Calculated maximum atomic spin moment and defect formation energy for point defects in crystals that contain scandium

We calculated the maximum atomic spin moment and defect formation energy of 14 point defects in crystals that contain scandium with PBEsol, using VASP 6.6.1. The results are listed below.

| crystal | crystal structure | defect | max. spin moment of an atom (μB) | defect formation energy (eV) |
|---|---|---|---|---|
| YScInN3 | P3m1 | Sc vacancy, cell of 23 atoms | 0.159 | 9.4 |
| ScAl3In2N6 | P3m1 | Sc interstitial, cell of 37 atoms | 0.207 | 2.8 |
| ScGaCu2O4 | P-3m1 | Sc vacancy, cell of 31 atoms | 0.216 | 10.9 |
| ScAl3Ga2N6 | Cm | N vacancy (site 3 of 6), cell of 35 atoms | 0.221 | 5.1 |
| ScAlN2 | P3m1 | N interstitial, cell of 37 atoms | 0.265 | 2.4 |
| ScAl2In3N6 | Cm | N interstitial, cell of 37 atoms | 0.368 | 2.6 |
| Sc2GaInO6 | R3 | Ga vacancy, cell of 39 atoms | 0.377 | 9.5 |
| ScAl2GaO6 | R3 | Sc vacancy, cell of 39 atoms | 0.378 | 12.8 |
| Sc2AlInO6 | R3 | Sc vacancy (site 1 of 2), cell of 39 atoms | 0.421 | 13.2 |
| ScGa2InO6 | P-3m1 | Ga vacancy, cell of 29 atoms | 0.431 | 9.5 |
| ScGaInN3 | Imm2 | Sc vacancy, −2.4% biaxial strain in the (001) plane, cell of 29 atoms | 0.475 | 9.5 |
| ScAlCu2O4 | P2/m | Cu-on-Al antisite, cell of 32 atoms | 0.674 | 6.2 |
| ScHfFe4 | F-43m | Sc-on-Fe antisite, cell of 24 atoms | 1.598 | 1.6 |
| ScFeBi2O6 | R3 | O interstitial, cell of 31 atoms | 3.919 | 1.2 |

Sorting the rows by maximum atomic spin moment leaves the defect formation energy without any recognisable pattern. Averaged over the 6 crystals that contain gallium, the defect formation energy is 9.6 eV. For the rest it is 4.9 eV. The defect formation energy is highest for the Sc vacancy in Sc2AlInO6, at 13.2 eV, and lowest for the O interstitial in ScFeBi2O6, at 1.2 eV. Each defect is neutral, and its energy is taken relative to the pure elements, with which atoms are exchanged.